Below you will find 10 crystals that contain gold. Their mean nearest-neighbour distance and elastic constant C33 were calculated with MACE-MPA-0+D3(BJ), and MACE was the program used.

```
crystal	structure	mean nearest-neighbour distance (Å)	C33 (GPa)
AlGaAu2O4	R-3m	2.01	401.06
Li7Au2N3	R-3m	2.02	277.75
KLaAu4O8	I-4	2.11	228.76
CsLaAu4O8	I-4	2.12	227.98
NaLaAu4O8	I-4	2.10	206.99
LiAuO	I4/mmm	1.99	110.34
Rb3AuO2	R-3c	2.46	71.07
ZrCdAu6S6	R3	2.40	54.60
Au2HgSiTe4	I-42m	2.63	51.45
NbAu3Te3Se	R3m	2.60	47.07
```

One trend stands out: when the mean nearest-neighbour distance is larger, the elastic constant C33 is in most cases lower. Exceptions do occur, such as KLaAu4O8 compared with LiAuO. With 2.11 Å against 1.99 Å, KLaAu4O8 has the larger mean nearest-neighbour distance, but its elastic constant C33 (228.76 GPa) is higher than that of LiAuO (110.34 GPa). The largest mean nearest-neighbour distance belongs to Au2HgSiTe4, at 2.63 Å. At the other end sits LiAuO, whose mean nearest-neighbour distance of 1.99 Å is the smallest in the table.